The following table gives the calculated minimum direct gaps of 7 crystals that contain selenium. The calculations were carried out with HSE06 in VASP. The structures used here had previously been relaxed with PBE+D3(BJ). The mean atomic mass is included for comparison. It is obtained from the formula rather than from the calculations.

```
crystal	minimum direct gap (eV)	mean atomic mass (u)
ZrSe2 (P4_2/nmc)	1.259	83
Sb2Se3 (Pnma)	1.278	96
AuAsP2Se7 (C2)	1.327	81
ZrHf3Se2S6 (Pm)	1.410	81
W2SeS3 (P2/m)	1.872	90
Sn4SeS7 (Pm)	2.108	65
SeF4 (P2_12_12_1)	5.561	31
```

In general, a larger minimum direct gap is accompanied by a lower mean atomic mass, although the relation is not strict. Comparison of W2SeS3 with AuAsP2Se7 shows a departure from this pattern. The minimum direct gap of W2SeS3 is larger (1.872 eV compared with 1.327 eV), whereas its mean atomic mass is higher (90 u compared with 81 u). The minimum direct gap ranges from 1.259 eV for ZrSe2 to 5.561 eV for SeF4.